**Formation energy and density of crystals that contain strontium**

All values of formation energy and density in this table come from MACE-MPA-0+D3(BJ) calculations performed with MACE 0.3.16 on 10 crystals that contain strontium.

```
crystal             formation energy (eV/atom)  density (g/cm³)
SrCa2S3 (P-3m1)                          -2.32            3.056
SrYGaO4 (I4mm)                           -2.93            5.811
BaSrTi2O6 (P4mm)                         -3.35            5.529
Ba2SrTi3O9 (Amm2)                        -3.34            5.654
BaSrCu4O4 (I-4m2)                        -1.44            5.836
BaSrZr2O6 (Amm2)                         -3.45            5.621
Sr4Zr3HfO12 (P4/m)                       -3.52            5.881
SrCaZr2O6 (Amm2)                         -3.39            4.627
Ba3SrO8 (Immm)                           -2.14            5.264
Sr3Hf2SnO9 (Cmmm)                        -3.24            7.073
```

Of all entries, SrCa2S3 has the lowest density at 3.056 g/cm³, whereas Sr3Hf2SnO9 reaches 7.073 g/cm³, the highest density listed. Comparing the density with the formation energy across the table reveals no systematic trend. Despite nearly equal density (5.836 g/cm³ for BaSrCu4O4, 5.881 g/cm³ for Sr4Zr3HfO12), these two crystals differ clearly in formation energy (-1.44 eV/atom and -3.52 eV/atom).